A table of band gaps for crystals with the rock-salt structure

Take 8 crystals with the rock-salt structure. Their band gaps were worked out with PBE+D3(BJ) in PySCF, and that is what the table shows. The geometries used here come from an earlier relaxation with PBEsol. Unlike the other columns, the mean atomic mass follows from the formula alone.

| crystal | band gap (eV) | mean atomic mass (u) |
|---|---|---|
| SrTe | 1.770 | 107.6 |
| BaSe | 1.968 | 108.2 |
| BaS | 2.195 | 84.7 |
| CsCl | 5.050 | 84.2 |
| NaCl | 5.168 | 29.2 |
| KCl | 5.234 | 37.3 |
| KF | 6.267 | 29.0 |
| LiF | 9.223 | 13.0 |

- On the whole, the higher the mean atomic mass, the smaller the band gap, as a rule rather than without fail.
- The tendency does not hold for every pair. BaSe has the higher mean atomic mass (108.2 u against 107.6 u for SrTe), yet its band gap of 1.968 eV is larger than that of SrTe, at 1.770 eV.
- If you run down the column, LiF has the largest band gap at 9.223 eV, and SrTe has the smallest at 1.770 eV.